We begin with a table of 9 point defects in crystals that contain antimony. It shows the maximum shift of a host atom, outward shift of the neighbours and defect formation energy of each crystal, calculated in CP2K 2026.2 with PBE.

| crystal | crystal structure | defect | max. shift of a host atom (Å) | mean outward shift of neighbours (Å) | defect formation energy (eV) |
|---|---|---|---|---|---|
| In4Sb3P | Pmm2 | In-on-P antisite, cell of 32 atoms | 0.294 | 0.189 | 1.328 |
| Al2Ga3SbAs4 | R3m | Sb-on-As antisite (site 4 of 4), cell of 30 atoms | 0.168 | 0.143 | 0.706 |
| InBi2SbTe6 | – | Te vacancy (site 5 of 6), sheet, cell of 19 atoms | 0.178 | -0.034 | 1.070 |
| Al3GaSb2P2 | P-4m2 | Al-on-Ga antisite, cell of 32 atoms | 0.004 | 0.000 | -0.062 |
| Sb4Te5Se | – | Se-on-Te antisite (site 2 of 3), sheet, cell of 20 atoms | 0.051 | -0.028 | -0.138 |
| Al2SbAs | R3m | Sb-on-Al antisite (next to 3 As and 1 Sb), cell of 28 atoms | 0.333 | 0.267 | 1.724 |
| Sb2TeSeS | – | Te vacancy (6-fold site), sheet, cell of 19 atoms | 0.618 | -0.086 | 1.202 |
| ScAlSb2 | R3m | Al-on-Sb antisite (next to 3 Al and 1 Sc), cell of 28 atoms | 0.518 | -0.142 | 2.434 |
| BiSbTe2Se | – | Te vacancy (next to 1 Bi and 2 Sb), sheet, cell of 19 atoms | 0.200 | -0.082 | 1.452 |

Among these crystals, the defect formation energy is highest for the Al-on-Sb antisite in ScAlSb2 and lowest for the Se-on-Te antisite in Sb4Te5Se, with values of 2.434 eV and -0.138 eV respectively. There is a general tendency for the maximum shift of a host atom to be larger where the defect formation energy is higher. The tendency does not hold for every pair. Compare the Sb-on-Al antisite in Al2SbAs and the Te vacancy in Sb2TeSeS: the Sb-on-Al antisite in Al2SbAs has the higher defect formation energy (1.724 eV against 1.202 eV), while its maximum shift of a host atom is smaller (0.333 Å against 0.618 Å).

Each defect is neutral, and its energy is taken relative to the pure elements, with which atoms are exchanged.